# Calculated gap between filled and empty levels and maximum atomic spin moment, phosphorus-doped crystals that contain oxygen

The table below lists the gap between filled and empty levels and maximum atomic spin moment of 11 phosphorus-doped crystals that contain oxygen, all calculated with HSE06@PBE in GPAW. Before these runs, the structures had been relaxed using PBE.

| crystal | crystal structure | defect | gap between filled and empty levels (eV) | max. spin moment of an atom (μB) |
|---|---|---|---|---|
| SiGeO4 | C222_1 | P-doped, cell of 24 atoms | 2.7 | 0.32 |
| SnSiO4 | P2_1 | P-doped, cell of 24 atoms | 2.5 | 0.31 |
| SiO2 | C2 | P-doped, cell of 24 atoms | 2.8 | 0.31 |
| CsHSO4 | P2_1/c | P-doped, cell of 28 atoms | 1.7 | 0.30 |
| MgGe2O5 | Pc | P-doped, cell of 32 atoms | 1.7 | 0.29 |
| HfSn3O8 | Pmmm | P-doped, cell of 24 atoms | 1.3 | 0.27 |
| HfO2 | Pca2_1 | P-doped, cell of 24 atoms | 1.7 | 0.27 |
| LaYTa2O8 | P2 | P-doped, cell of 24 atoms | 1.3 | 0.26 |
| Mg2GeO4 | P-3m1 | P-doped, cell of 28 atoms | 1.1 | 0.26 |
| MgZn3O4 | Pmm2 | P-doped, cell of 32 atoms | 1.0 | 0.24 |
| SrAg4PbO4 | C2 | P-doped, cell of 30 atoms | 0.9 | 0.17 |

A larger maximum atomic spin moment tended to go with a larger gap between filled and empty levels in this table. Against this tendency, the gap between filled and empty levels of P-doped SiGeO4 (2.7 eV) was smaller than that of P-doped SiO2 (2.8 eV), even though P-doped SiGeO4 had the larger maximum atomic spin moment (0.32 μB against 0.31 μB). The mean maximum atomic spin moment was 0.31 μB among the 3 crystals that contain silicon and 0.26 μB among the rest. At the top of the range for maximum atomic spin moment stood P-doped SiGeO4 with 0.32 μB, and at the bottom stood P-doped SrAg4PbO4 with 0.17 μB.